Table of maximum atomic spin moment and density of states near the Fermi level for point defects in crystals that contain iron

We have now calculated the maximum atomic spin moment and density of states near the Fermi level for 9 point defects in crystals that contain iron, using r2SCAN in VASP 6.6.1, and the results are collected in the table. For the geometry, we relied on structures relaxed earlier with PBEsol.

| crystal | crystal structure | defect | max. spin moment of an atom (μB) | DOS within 0.4 eV of the Fermi level (states/eV per atom) |
|---|---|---|---|---|
| Fe3Sn | P6_3/mmc | Co-doped, cell of 24 atoms | 2.7 | 0.52 |
| Fe2CoNi3B6 | Amm2 | Pd-doped, cell of 24 atoms | 1.7 | 0.31 |
| Fe5Co2Ni3 | P4/mmm | 20% Zn | 2.9 | 0.67 |
| Ba2NbFeO6 | P4/mmm | 8.33% N | 3.8 | 0.10 |
| LaFeO3 | Pnma | N-doped, cell of 40 atoms | 3.6 | 0.32 |
| FeNiPt | P3m1 | 25% Ga | 3.1 | 0.73 |
| AlFe2B2 | Cmmm | 10% C | 1.6 | 0.22 |
| RbFe2Bi2 | I4/mmm | 25% Sb | 2.6 | 0.45 |
| MgFe4GeO8 | F-43m | Fe vacancy, cell of 27 atoms | 4.1 | 0.26 |

Put side by side, the density of states near the Fermi level and maximum atomic spin moment values show no clear pattern. Splitting the table, we find a mean density of states near the Fermi level of 0.57 states/eV per atom for the 3 crystals that contain nickel and 0.31 states/eV per atom for the others.